## Computed densities of states near the Fermi level for a set of crystals of two elements

The following table summarises calculated densities of states near the Fermi level for 17 crystals of two elements, obtained with LDA in SIESTA. The crystal structures were not relaxed with the method used for the properties but, in a preceding step, with PBEsol. The mean atomic mass listed in the table is obtained from the formula, not from the calculations.

```json
[
  {"crystal": "LiSc", "structure": "P4mm", "DOS within 0.2 eV of the Fermi level (states/eV per atom)": 1.2, "mean atomic mass (u)": 25.9},
  {"crystal": "AlIn", "structure": "Fd-3m", "DOS within 0.2 eV of the Fermi level (states/eV per atom)": 0.5, "mean atomic mass (u)": 70.9},
  {"crystal": "Ni3Pt", "structure": "Cu3Au type", "DOS within 0.2 eV of the Fermi level (states/eV per atom)": 1.7, "mean atomic mass (u)": 92.8},
  {"crystal": "CuPt2", "structure": "I4/mcm", "DOS within 0.2 eV of the Fermi level (states/eV per atom)": 1.0, "mean atomic mass (u)": 151.2},
  {"crystal": "Fe2O3", "structure": "R-3c", "DOS within 0.2 eV of the Fermi level (states/eV per atom)": 0.8, "mean atomic mass (u)": 31.9},
  {"crystal": "Al2Ga", "structure": "C2/m", "DOS within 0.2 eV of the Fermi level (states/eV per atom)": 0.4, "mean atomic mass (u)": 41.2},
  {"crystal": "Ge9Sn", "structure": "Imm2", "DOS within 0.2 eV of the Fermi level (states/eV per atom)": 0.0, "mean atomic mass (u)": 77.2},
  {"crystal": "VSi2", "structure": "P6_222", "DOS within 0.2 eV of the Fermi level (states/eV per atom)": 0.6, "mean atomic mass (u)": 35.7},
  {"crystal": "Al4Ag", "structure": "C2/m", "DOS within 0.2 eV of the Fermi level (states/eV per atom)": 0.3, "mean atomic mass (u)": 43.2},
  {"crystal": "GaMo3", "structure": "Pm-3n", "DOS within 0.2 eV of the Fermi level (states/eV per atom)": 0.5, "mean atomic mass (u)": 89.4},
  {"crystal": "Zr2Ga", "structure": "I4/mcm", "DOS within 0.2 eV of the Fermi level (states/eV per atom)": 0.9, "mean atomic mass (u)": 84.1},
  {"crystal": "Al4Pt3", "structure": "C2/m", "DOS within 0.2 eV of the Fermi level (states/eV per atom)": 0.2, "mean atomic mass (u)": 99.0},
  {"crystal": "Ta2N", "structure": "I4_1/amd", "DOS within 0.2 eV of the Fermi level (states/eV per atom)": 0.4, "mean atomic mass (u)": 125.3},
  {"crystal": "LiSc", "structure": "P4/mmm", "DOS within 0.2 eV of the Fermi level (states/eV per atom)": 1.3, "mean atomic mass (u)": 25.9},
  {"crystal": "AlCu", "structure": "C2/m", "DOS within 0.2 eV of the Fermi level (states/eV per atom)": 0.2, "mean atomic mass (u)": 45.3},
  {"crystal": "MgAl4", "structure": "P-1", "DOS within 0.2 eV of the Fermi level (states/eV per atom)": 0.4, "mean atomic mass (u)": 26.4},
  {"crystal": "Al7Co", "structure": "Pmmm", "DOS within 0.2 eV of the Fermi level (states/eV per atom)": 0.4, "mean atomic mass (u)": 31.0}
]
```

Comparing the mean atomic mass with the density of states near the Fermi level across the table reveals no clear trend. The two ends of the range in density of states near the Fermi level are marked by Ni3Pt, with 1.7 states/eV per atom, and by Ge9Sn, with 0.0 states/eV per atom. Although the mean atomic mass of LiSc (P4/mmm) (25.9 u) is close to that of MgAl4 (26.4 u), the density of states near the Fermi level is 1.3 states/eV per atom for the one and 0.4 states/eV per atom for the other. Separating the table into the 7 crystals that contain aluminium and the rest gives mean values of the density of states near the Fermi level of 0.3 states/eV per atom and 0.8 states/eV per atom respectively.